Computed values of degree of spin polarisation near the Fermi level and maximum atomic spin moment for crystals that contain copper

Every value in the table below is a calculated one: VASP was used with rev-vdW-DF2 to obtain the degree of spin polarisation near the Fermi level and maximum atomic spin moment of 10 crystals that contain copper.

\begin{tabular}{lrrr}
\hline
crystal & structure & degree of spin polarisation (\%) & max. spin moment of an atom (μB) \\
\hline
CuBr2 & CdI2 type & 70.3 & 0.41 \\
CrCuIN & R3m & 66.7 & 3.00 \\
Li2MgCuF6 & P4/mmm & 60.8 & 0.64 \\
Cu2Br2O & Pmmm & 43.8 & 0.29 \\
CuGe2SnO5 & P3m1 & 32.3 & 0.13 \\
CuSn3O4 & P4/mmm & 17.8 & 0.22 \\
MgCu3O4 & Amm2 & 14.3 & 0.24 \\
CuSnO2 & Imma & 12.6 & 0.19 \\
CuSn3O4 & I4mm & 12.0 & 0.22 \\
CdCu2SnO4 & P4mm & 5.8 & 0.10 \\
\hline
\end{tabular}

CuBr2 stands out with the highest degree of spin polarisation near the Fermi level in the table (70.3 %), while the lowest degree of spin polarisation near the Fermi level belongs to CdCu2SnO4 (5.8 %). A higher degree of spin polarisation near the Fermi level and a larger maximum atomic spin moment tend to go together in these crystals, even if not every crystal fits the pattern.

CuGe2SnO5 and CuSn3O4 (I4mm) are an example that does not fit. Although the degree of spin polarisation near the Fermi level of CuGe2SnO5 is higher (32.3 %, versus 12.0 % for CuSn3O4 (I4mm)), its maximum atomic spin moment is smaller (0.13 μB, versus 0.22 μB). The 7 crystals that contain oxygen have a mean degree of spin polarisation near the Fermi level of 19.8 %, while the rest average 65.9 %.